Calculated values of substitution energy and maximum gap near the Fermi level are reported here for 9 point defects in crystals that contain scandium. All calculations used PBEsol as implemented in VASP.

```
crystal,crystal structure,defect,substitution energy (eV),max. gap near the Fermi level (eV)
ScAlN2,P-3m1,"Cd-doped, cell of 48 atoms",5.7,0.273
LuSc3N4,R-3m,"Cd-doped, cell of 32 atoms",6.4,0.275
ScAlCO,R-3m,"N-doped, cell of 32 atoms",-2.2,0.442
Sc3InN4,Cmmm,"Mg-doped, cell of 32 atoms",-1.2,0.657
ScIn3N4,P-43m,"O-doped, cell of 32 atoms",-2.6,0.915
LiScS2,R-3m,"O-doped, cell of 52 atoms",-2.1,1.427
ScTa2AlO8,Imm2,"W-doped, cell of 36 atoms",3.3,1.937
Ba2ScNbO6,Fm-3m,"Sr-doped, cell of 40 atoms",5.8,2.611
ScAlO3,R3c,"Mg-doped, cell of 40 atoms",3.5,4.666
```

The largest maximum gap near the Fermi level in the table belongs to Mg-doped ScAlO3 (4.666 eV), the smallest to Cd-doped ScAlN2 (0.273 eV). No clear relation between substitution energy and maximum gap near the Fermi level is seen in this table. Of the crystals listed, 4 contain oxygen. Their mean maximum gap near the Fermi level is 2.414 eV, against 0.709 eV for the others.